Here we look at 14 crystals that contain antimony. Their bulk modulus, Poisson's ratio, Debye temperature and formation energy were calculated with PBEsol, using the unnamed code, and are given in the table.

| crystal | structure | bulk modulus (GPa) | Poisson's ratio | elastic Debye temperature (K) | formation energy (eV/atom) |
|---|---|---|---|---|---|
| Al2Ga2Sb2PN | P2 | 73.3 | 0.36 | 264.4 | −0.14 |
| Al2GaSb2As | Cm | 58.4 | 0.26 | 296.1 | −0.20 |
| Al5SbAs4 | Imm2 | 67.6 | 0.27 | 355.9 | −0.36 |
| Al2InSbAs2 | P3m1 | 57.3 | 0.29 | 276.4 | −0.21 |
| Ca3Ag3SbAs2 | P-62m | 67.2 | 0.25 | 301.6 | −0.79 |
| Ti2Sb2O7 | Fd-3m | 183.4 | 0.31 | 538.4 | −2.19 |
| Al3InSbAs3 | Cm | 62.1 | 0.28 | 307.1 | −0.28 |
| In5Sb2As3 | Imm2 | 49.5 | 0.29 | 217.9 | −0.13 |
| BiSb7 | R3m | 42.6 | 0.25 | 197.9 | 0.01 |
| Al5InSbAs4P | Cm | 67.5 | 0.28 | 338.3 | −0.34 |
| AgSbSe | Pnma | 44.9 | 0.38 | 151.9 | −0.04 |
| Al5Sb2As3 | Imm2 | 63.3 | 0.27 | 333.4 | −0.29 |
| BaSr2Pt3Sb3 | R32 | 67.2 | 0.33 | 194.8 | −0.92 |
| TaSbO4 | Cmmm | 160.4 | 0.33 | 400.9 | −2.07 |

Crystals with a higher bulk modulus mostly have a lower formation energy. One case that goes against this is Al2Ga2Sb2PN compared with Al5Sb2As3. With a bulk modulus of 73.3 GPa against 63.3 GPa, Al2Ga2Sb2PN has the higher bulk modulus, but its formation energy of −0.14 eV/atom is higher than the −0.29 eV/atom of Al5Sb2As3.